For 8 crystals that contain tin, the density and mean nearest-neighbour distance were computed at the revPBE+D3 level with SIESTA. The values are given in the table. Unlike the other columns, the mean atomic mass was derived from the formula rather than calculated.

```
crystal          density (g/cm³)  mean nearest-neighbour distance (Å)  mean atomic mass (u)
SrSnO3 (Imma)              6.049                                2.183                 50.87
Cu2SnS3 (Cc)               4.716                                2.314                 57.00
SnO2 (rutile)              6.492                                2.104                 50.24
CdSnO2 (P4/nmm)            6.736                                2.263                 65.78
ZnSnO2 (P4/nmm)            6.103                                2.106                 54.02
GeSnO4 (I4_1md)            6.199                                1.949                 42.56
MgSnO2 (P4/nmm)            4.777                                2.097                 43.75
GeSn3O8 (Pmmm)             6.341                                2.034                 46.40
```

- The calculations placed Cu2SnS3 at the top of the range in mean nearest-neighbour distance, with 2.314 Å, and GeSnO4 at the bottom, with 1.949 Å.
- Crystals with a higher mean atomic mass mostly showed a larger mean nearest-neighbour distance as well.
- One deviation concerned CdSnO2 and Cu2SnS3. Although CdSnO2 had the higher mean atomic mass, with 65.78 u against 57.00 u, its mean nearest-neighbour distance (2.263 Å) was smaller than that of Cu2SnS3 (2.314 Å).